### Computed density of states near the Fermi level, formation energy and volume per atom for crystals of space group I4mm

Using SIESTA 5.4.2, the density of states near the Fermi level, formation energy and volume per atom of 6 crystals of space group I4mm were calculated with WC. The results are tabulated below.

```
crystal   DOS within 0.2 eV of the Fermi level (states/eV per atom)  formation energy (eV/atom)  volume per atom (Å³)
TaSbS5                                                        0.427                     -0.2066                 32.35
KFe2BiAs                                                      0.470                     -0.0342                 21.28
VWO5                                                          0.301                     -2.2243                 16.39
Ni6SbTe2                                                      0.769                     -0.0561                 15.15
Ni6SbSe2                                                      0.893                     -0.1025                 13.99
Ni6SbS2                                                       0.864                     -0.2190                 13.10
```

Crystals with a larger volume per atom mostly have a lower density of states near the Fermi level. One exception is given by TaSbS5 and VWO5, with values of volume per atom of 32.35 Å³ and 16.39 Å³ and values of density of states near the Fermi level of 0.427 states/eV per atom and 0.301 states/eV per atom. Here the crystal with the larger volume per atom, TaSbS5, has the higher density of states near the Fermi level. No monotonic trend in density of states near the Fermi level is found down the group in the series Ni6SbS2 0.864 states/eV per atom, Ni6SbSe2 0.893 states/eV per atom, Ni6SbTe2 0.769 states/eV per atom, in which only one element is varied. At the top of the range in density of states near the Fermi level stands Ni6SbSe2 with 0.893 states/eV per atom. At the bottom stands VWO5 with 0.301 states/eV per atom. A mean density of states near the Fermi level of 0.842 states/eV per atom is found for the 3 crystals that contain nickel. For the others, the mean is 0.399 states/eV per atom.